The table lists minimum direct gaps for 8 crystals of three elements, calculated with G0W0@PBE in VASP. Geometry relaxation was done separately, with HSE06. Unlike the other columns, mean atomic mass follows directly from the formula.

\begin{tabular}{lrr}
\hline
crystal & mean atomic mass (u) & minimum direct gap (eV) \\
\hline
GaCuTe2 (I-42d) & 97.12 & 1.0 \\
ScAuO2 (R-3m) & 68.48 & 3.1 \\
ScAgO2 (R-3m) & 46.21 & 4.1 \\
CuScO2 (R-3m) & 35.12 & 3.5 \\
NaScO2 (R-3m) & 24.99 & 3.3 \\
LiScO2 (R-3m) & 20.97 & 5.4 \\
Na2CO3 (P6\_3/mmc) & 17.66 & 6.0 \\
MgCN2 (R-3m) & 16.08 & 6.6 \\
\hline
\end{tabular}

Where the minimum direct gap is larger, the mean atomic mass is usually lower. ScAgO2 and NaScO2 go against this: ScAgO2 has the larger minimum direct gap (4.1 eV against 3.3 eV), yet its mean atomic mass is higher, 46.21 u against 24.99 u. The minimum direct gap ranges from 1.0 eV for GaCuTe2 to 6.6 eV for MgCN2.